The table lists the calculated bulk modulus and Poisson's ratio of 12 crystals that contain vanadium. All values were obtained with SevenNet-l3i5 in SevenNet 0.13.0.

```
crystal               bulk modulus (GPa)  Poisson's ratio
VAl3O6 (R-3)                      224.03             0.30
Y2VPO8 (I-4m2)                    127.68             0.33
Y2VGaO7 (Cm)                      108.24             0.35
V3Si (Pm-3n)                      178.46             0.36
V4Fe4Bi3As (P-43m)                157.93             0.43
HfV2MoN4 (P2/m)                   258.10             0.33
VSiGe (Fdd2)                      169.35             0.30
ZrVC (R3m)                        151.32             0.36
VMnO4 (Cmmm)                      208.44             0.34
Y2V2AlSb (Amm2)                    78.79             0.28
HfVNiPt5Si8 (Pm)                  159.27             0.39
VCoSi (half-Heusler)              221.89             0.41
```

When the crystals are compared by bulk modulus, no consistent trend in the Poisson's ratio is observed. The highest bulk modulus in the table is found for HfV2MoN4, at 258.10 GPa, and the lowest for Y2V2AlSb, at 78.79 GPa. When the crystals are divided according to whether they contain yttrium, the mean bulk modulus is 104.90 GPa for the 3 that do and 192.09 GPa for those that do not. Although the bulk moduli of VAl3O6 and VCoSi are almost equal, at 224.03 GPa and 221.89 GPa, their Poisson's ratios are clearly different, at 0.30 and 0.41.